A table of films with (100) faces with their minimum direct gap and ionisation energy

Using SIESTA with LDA, the minimum direct gap and ionisation energy were calculated for each of 6 films with (100) faces, and the table records the results. Before these calculations, the crystal structures had been relaxed with HSE06.

```
crystal         crystal structure    film  minimum direct gap (eV)  ionisation energy (eV)
ScHfTaO6(100)              P4_2nm   7.2 Å                     3.41                    7.83
CdSn4Se5(100)                I4/m   9.3 Å                     0.84                    4.58
K2S3(100)                  Cmc2_1  14.3 Å                     1.28                    4.57
AlCu2BS4(100)                 I-4  10.1 Å                     1.01                    5.64
SrCu2SiS4(100)              I-42m  15.3 Å                     1.54                    4.87
SrO2(100)                    Cmcm   7.7 Å                     2.85                    3.95
```

The minimum direct gap did not follow the ionisation energy in any clear way here. Taking only the 3 crystals that contain sulfur, we obtained a mean minimum direct gap of 1.28 eV, compared with 2.37 eV for all others. The minimum direct gap was largest for ScHfTaO6(100) and smallest for CdSn4Se5(100), with values of 3.41 eV and 0.84 eV.